A computational survey of electron mean free path at 300 K, phonon-limited resistivity at 300 K and mean nearest-neighbour distance in crystals of two elements

Using the unnamed code at the r2SCAN level, we have calculated the electron mean free path at 300 K, phonon-limited resistivity at 300 K and mean nearest-neighbour distance of 20 crystals of two elements. The results are collected in the table below.

| crystal | structure | electron mean free path at 300 K (nm) | resistivity from phonons at 300 K (μΩ cm) | mean nearest-neighbour distance (Å) |
|---|---|---|---|---|
| LiLu | CsCl type | 7 | 21.4 | 3.14 |
| LaS | rock salt | 6 | 18.3 | 2.94 |
| InAu5 | R32 | 11 | 9.8 | 2.91 |
| InAu3 | Pmm2 | 8 | 12.8 | 2.87 |
| Ta3In | P4/mmm | 6 | 27.7 | 2.87 |
| ZnIn2 | fluorite | 11 | 8.4 | 2.83 |
| AuPt2 | I4/mmm | 7 | 12.7 | 2.78 |
| TaMo2 | P4/mmm | 20 | 4.7 | 2.75 |
| Pd3Pt | P-6m2 | 4 | 20.2 | 2.74 |
| Al5W | R32 | 11 | 18.3 | 2.71 |
| AlIr7 | Fm-3m | 8 | 8.8 | 2.71 |
| TiRh7 | Fm-3m | 7 | 8.3 | 2.69 |
| Nb3Rh | Pm-3n | 5 | 31.3 | 2.65 |
| TaGe | P2_13 | 8 | 20.3 | 2.59 |
| MoSi2 | I4/mmm | 43 | 14.4 | 2.59 |
| Al5Cu | I4/mcm | 10 | 11.6 | 2.57 |
| GaCu7 | Fm-3m | 24 | 3.7 | 2.56 |
| OsSi | CsCl type | 40 | 4.5 | 2.54 |
| TiP | NiAs type | 5 | 27.3 | 2.51 |
| TiB | Cmcm | 7 | 15.1 | 2.08 |

For the crystals listed, knowledge of the electron mean free path at 300 K gives little indication of the mean nearest-neighbour distance. The mean nearest-neighbour distance is largest for LiLu, at 3.14 Å, and smallest for TiB, at 2.08 Å.